Calculated ionisation energy and band gap of films with (110) faces

The values below are calculated, not measured. They give the ionisation energy and band gap of 7 films with (110) faces, from PBE0@PBE runs in GPAW 26.7.0. The structures used here come from an earlier relaxation with PBEsol.

| crystal | crystal structure | film | ionisation energy (eV) | band gap (eV) |
|---|---|---|---|---|
| Ta2O5(110) | Cmmm | 11.0 Å | 8.114 | 4.9 |
| MgSiN2(110) | I-42d | 9.8 Å | 6.637 | 4.7 |
| SiTe2(110) | I-42d | 11.1 Å | 6.294 | 2.3 |
| CdTe(110) | zinc blende | 16.1 Å | 6.037 | 2.6 |
| SiGeO4(110) | I4_1md | 4.3 Å | 10.434 | 5.8 |
| Rb4HCl3(110) | P4/mmm | 16.2 Å | 5.018 | 4.5 |
| ZnS(110) | zinc blende | 7.6 Å | 7.278 | 4.4 |

Of all crystals here, SiGeO4(110) has the highest ionisation energy. Its value is 10.434 eV. The lowest ionisation energy belongs to Rb4HCl3(110), with 5.018 eV. As a rule, the ionisation energy is higher where the band gap is larger. The rule does not always hold. Compare Rb4HCl3(110) and SiTe2(110): band gap 4.5 eV and 2.3 eV, ionisation energy 5.018 eV and 6.294 eV. Here the crystal with the larger band gap has the lower ionisation energy, against the trend.